**Net spin moment per atom and density of states near the Fermi level in single layers**

This table covers 10 single layers. Its columns give the net spin moment per atom and density of states near the Fermi level. The numbers come from PBE calculations run in Quantum ESPRESSO. All structures had been relaxed in advance. That relaxation used PBEsol, a different method.

```
crystal,net moment per atom (μB),DOS within 0.2 eV of the Fermi level (states/eV per atom)
CuBrCl,0.3,1.14
FeBrCl,1.3,0.76
HfVSe4,0.0,0.69
VTeS,0.3,0.51
VSbAs2Cl2,0.3,0.48
TaCrS4,0.5,0.46
CrPbTe3,0.6,0.43
VSeS,0.3,0.39
TaCrSe4,0.4,0.36
TaCrTe4,0.4,0.33
```

We looked for a connection between the density of states near the Fermi level and the net spin moment per atom. In this table, none is clearly visible. The density of states near the Fermi level is highest for CuBrCl. Its value is 1.14 states/eV per atom. The density of states near the Fermi level is lowest for TaCrTe4. Its value is 0.33 states/eV per atom.